The 7 crystals that contain indium in the table below were treated with PBE in CP2K 2026.2, and their calculated Fermi velocities are listed. The geometries were taken from earlier relaxations performed with PBEsol. Mean atomic masses were computed from the chemical formulae and do not depend on the calculations.

| crystal | mean atomic mass (u) | mean Fermi velocity (×10⁵ m/s) |
|---|---|---|
| AlInP2 (R-3m) | 51 | 5.8 |
| NbMnInCo (F-43m) | 80 | 1.6 |
| InCu2Sn (P4/mmm) | 90 | 10.3 |
| InGe (I-4m2) | 94 | 10.4 |
| InAg2Sn (P4/mmm) | 112 | 11.8 |
| InAu2Sn (P4/mmm) | 157 | 11.2 |
| AlInBi2 (R-3m) | 140 | 8.7 |

The highest Fermi velocity in the table is that of InAg2Sn (11.8 ×10⁵ m/s), and the lowest is that of NbMnInCo (1.6 ×10⁵ m/s). Crystals with a higher mean atomic mass generally have a higher Fermi velocity as well. AlInBi2 and InGe depart from this pattern: with 140 u against 94 u, AlInBi2 has the higher mean atomic mass, yet its Fermi velocity of 8.7 ×10⁵ m/s is lower than the 10.4 ×10⁵ m/s found for InGe.